Energy above the bulk, minimum direct gap, layer spacing and mean nearest-neighbour distance for a set of sheets that contain tungsten

Each row of the table below is one of 16 sheets that contain tungsten. The columns give the energy above the bulk, minimum direct gap, layer spacing and mean nearest-neighbour distance, which we calculated with PBE+D3(BJ) in the unnamed code.

\begin{tabular}{lrrrrr}
\hline
crystal & form & energy above the bulk (J/m²) & minimum direct gap (eV) & layer spacing (Å) & mean nearest-neighbour distance (Å) \\
\hline
Re2WMo2S10 & 2 layers & 0.55 & 0.358 & 6.02 & 2.3812 \\
W2TeS3 & 2 layers & 0.65 & 0.769 & 6.42 & 2.4585 \\
WMo2S6 & 3 layers & 0.57 & 1.004 & 6.02 & 2.4024 \\
WMoSe2S2 & 5 layers & 0.59 & 1.249 & 6.28 & 2.4443 \\
W4S3O5 & 2 layers & 0.47 & 1.277 & 5.86 & 2.1253 \\
WMoSe4 & 2 layers & 0.59 & 1.319 & 6.39 & 2.5308 \\
W3Se2S4 & 2 layers & 0.60 & 1.455 & 6.18 & 2.4351 \\
W2Se3S & 2 layers & 0.58 & 1.475 & 6.36 & 2.4701 \\
WMoS4 & 4 layers & 0.57 & 1.493 & 6.03 & 2.4026 \\
Cu2WS4 & 4 layers & 0.40 & 1.538 & 5.08 & 2.2606 \\
WMoO4 & 2 layers & 0.49 & 1.548 & 5.02 & 2.0304 \\
W2MoSeS5 & 2 layers & 0.57 & 1.581 & 6.12 & 2.4170 \\
WSe2 & 4 layers & 0.61 & 1.594 & 6.42 & 2.5348 \\
W2MoS6 & 2 layers & 0.56 & 1.623 & 6.05 & 2.4044 \\
WS2 & 4 layers & 0.58 & 1.683 & 6.05 & 2.4082 \\
WSeS & 5 layers & 0.60 & 1.723 & 6.24 & 2.4524 \\
\hline
\end{tabular}

Looking down the energy above the bulk column, we found the largest value for W2TeS3 (0.65 J/m²) and the smallest for Cu2WS4 (0.40 J/m²). The energy above the bulk and the layer spacing tended to move together. Crystals whose energy above the bulk was higher mostly had a layer spacing that was larger.

The trend breaks for W3Se2S4 and W2Se3S. Although the energy above the bulk of W3Se2S4 is higher (0.60 J/m², compared with 0.58 J/m² for W2Se3S), the layer spacing of W3Se2S4 is smaller (6.18 Å, compared with 6.36 Å). WMo2S6 was also an exception: its energy above the bulk was higher than that of W2MoS6 (0.57 J/m² against 0.56 J/m²), yet its layer spacing was smaller (6.02 Å against 6.05 Å). Averaged over the 7 crystals that contain selenium, the energy above the bulk was 0.59 J/m². Averaged over the others, it was 0.54 J/m².